Results for crystals that contain caesium: densities of states near the Fermi level

For 8 crystals that contain caesium we calculated the densities of states near the Fermi level with r2SCAN in VASP 6.6.1, and the results are in the table below. The structures used here come from an earlier relaxation with LDA. The mean atomic mass is simply derived from the formula, so it does not depend on the calculations.

```
crystal            DOS within 0.2 eV of the Fermi level (states/eV per atom)  mean atomic mass (u)
CsKWF6 (F-43m)                                                           1.6                    52
CsKMoF6 (F-43m)                                                          0.8                    42
CsHg4As3 (P4/mmm)                                                        0.3                   145
CsSn4As3 (P4/mmm)                                                        0.3                   104
CsPb4As3 (P4/mmm)                                                        0.3                   148
CsYAl8 (C2/m)                                                            0.2                    44
CsLuCuO3 (Imm2)                                                          0.2                    70
Cs2TlNiF6 (Fm-3m)                                                        0.1                    64
```

The density of states near the Fermi level ranges from 0.1 states/eV per atom for Cs2TlNiF6 up to 1.6 states/eV per atom for CsKWF6. There is no clear pattern linking the mean atomic mass to the density of states near the Fermi level in this table. Looking at the 3 crystals that contain fluorine, their density of states near the Fermi level averages 0.8 states/eV per atom. The other crystals average 0.3 states/eV per atom.